# Data on carbon vacancies: maximum shift of a host atom, density of states near the Fermi level and outward shift of the neighbours

The values in this table are calculated maximum shift of a host atom, density of states near the Fermi level and outward shift of the neighbours for 9 carbon vacancies, obtained with PBEsol as implemented in VASP.

```
crystal	crystal structure	defect	max. shift of a host atom (Å)	DOS within 0.4 eV of the Fermi level (states/eV per atom)	mean outward shift of neighbours (Å)
Hf3MoC4	R-3m	C vacancy (next to 6 Hf), cell of 31 atoms	0.146	0.25	0.068
Hf4TaC5	I4/m	C vacancy (next to 5 Hf and 1 Ta), cell of 29 atoms	0.119	0.18	0.081
Sc4C3N	Pm-3m	C vacancy, cell of 31 atoms	0.109	0.53	0.106
HfTi2CN2	P-3m1	C vacancy, cell of 23 atoms	0.097	0.34	0.097
TaNb2CN2	Immm	C vacancy, cell of 29 atoms	0.074	0.41	-0.063
Zr2Hf2C3N	R-3m	C vacancy (next to 6 Zr), cell of 31 atoms	0.065	0.22	0.065
HfTa2C3	P-3m1	C vacancy (next to 6 Ta), cell of 23 atoms	0.052	0.29	0.052
W2C	P-31m	C vacancy (site 1 of 2), cell of 26 atoms	0.047	0.49	-0.044
V2AlC	P6_3/mmc	C vacancy, cell of 31 atoms	0.019	0.61	0.000
```

A larger maximum shift of a host atom is, as a rule, accompanied by a larger outward shift of the neighbours. The C vacancy in Hf3MoC4 and the C vacancy in Sc4C3N go against this tendency. The maximum shift of a host atom of the C vacancy in Hf3MoC4 is larger (0.146 Å against 0.109 Å), yet its outward shift of the neighbours is smaller: 0.068 Å against 0.106 Å. Another case runs against the trend: the C vacancy in TaNb2CN2 has a larger maximum shift of a host atom than the C vacancy in HfTa2C3 (0.074 Å and 0.052 Å), but the outward shift of the neighbours of the C vacancy in TaNb2CN2 is smaller, with −0.063 Å against 0.052 Å. The maximum shift of a host atom is largest for the C vacancy in Hf3MoC4 (0.146 Å) and smallest for the C vacancy in V2AlC (0.019 Å).